Calculated mean nearest-neighbour distance and surface energy of films that contain molybdenum

Here 8 films that contain molybdenum are compared by their mean nearest-neighbour distance and surface energy, each value calculated with PET-MAD-S 1.6 as implemented in UPET.

| crystal | crystal structure | film | mean nearest-neighbour distance (Å) | surface energy (J/m²) |
|---|---|---|---|---|
| MoSiC2(11-20) | P6_3mc | 4.6 Å | 1.8552 | 1.96 |
| HfMoSi(001) | Pnma | 12.2 Å | 2.5710 | 2.70 |
| Mo2AsP(010) | Pmc2_1 | 19.2 Å | 2.4337 | 2.40 |
| Nb2Mo3(110) | I4/mmm | 9.0 Å | 2.6599 | 2.66 |
| Nb2WMo2(100) | C2/m | 19.5 Å | 2.6732 | 2.69 |
| Ta2Mo5(001) | I4/mmm | 11.1 Å | 2.7003 | 3.65 |
| MoSiGe(100) | I4mm | 8.2 Å | 2.5793 | 2.39 |
| WMo2N3(11-20) | P-6m2 | 5.7 Å | 2.0803 | 2.09 |

If the rows are compared pairwise, the one with the higher surface energy usually also has the larger mean nearest-neighbour distance. HfMoSi(001) runs against this trend. Its surface energy is higher than that of Nb2Mo3(110) (2.70 J/m² against 2.66 J/m²), yet its mean nearest-neighbour distance is smaller (2.5710 Å against 2.6599 Å). Reading down the column, Ta2Mo5(001) has the highest surface energy, 3.65 J/m², and MoSiC2(11-20) the lowest, 1.96 J/m².